Using r2SCAN in the unnamed plane-wave code, we computed the gap between filled and empty levels, distance to the site's neighbours and change in volume per atom of 16 point defects in crystals that contain oxygen. The table summarizes these results.

```
crystal     crystal structure                      defect  gap between filled and empty levels (eV)  mean distance to neighbours (Å)  change in volume (%)
ScInCdO4                  R3m  Pb-doped, cell of 28 atoms                                       0.0                            2.353                  2.06
La3FeO6                    R3                     16.7% N                                       1.5                            1.778                 -0.41
CaSnO3                    R-3                      25% Ga                                       0.0                            2.026                 -2.09
Os3Sn15O14                 Cm   F-doped, cell of 32 atoms                                       0.0                            2.260                  0.97
BaO                 NiAs type   P-doped, cell of 48 atoms                                       0.8                            3.034                  3.05
BaCu3O4                  Cmmm                    8.33% Li                                       0.0                            1.992                 -0.40
ZnO               zinc blende  Se-doped, cell of 32 atoms                                       1.0                            2.344                  4.14
YVO4                   I4_1/a  Ti-doped, cell of 24 atoms                                       0.0                            1.831                  0.94
Sr2TaAlO6               Fm-3m  Ga-doped, cell of 40 atoms                                       4.2                            1.951                  1.06
Cu2O                    Pn-3m  Te-doped, cell of 24 atoms                                       0.0                            2.207                  5.02
Al2O3                    R-3c  Ru-doped, cell of 70 atoms                                       0.9                            2.028                  1.10
Ba2LaRuO6                 R-3   S-doped, cell of 30 atoms                                       0.9                            2.345                  3.42
InBO3                    R-3c   N-doped, cell of 40 atoms                                       2.0                            1.452                  0.59
ZnMoO4                   P2/c  Ag-doped, cell of 24 atoms                                       0.1                            2.218                  3.75
ZnCr2O4              I4_1/amd   N-doped, cell of 28 atoms                                       0.5                            1.943                 -0.26
HfO2                 P4_2/nmc                       25% V                                       0.5                            1.818                 -1.99
```

We observe a positive trend between the change in volume per atom and the distance to the site's neighbours. Exceptions may occur. Te-doped Cu2O and Pb-doped ScInCdO4 form an exception. Te-doped Cu2O leads in change in volume per atom, with 5.02 % against 2.06 %. Its distance to the site's neighbours is smaller nonetheless, with 2.207 Å against 2.353 Å.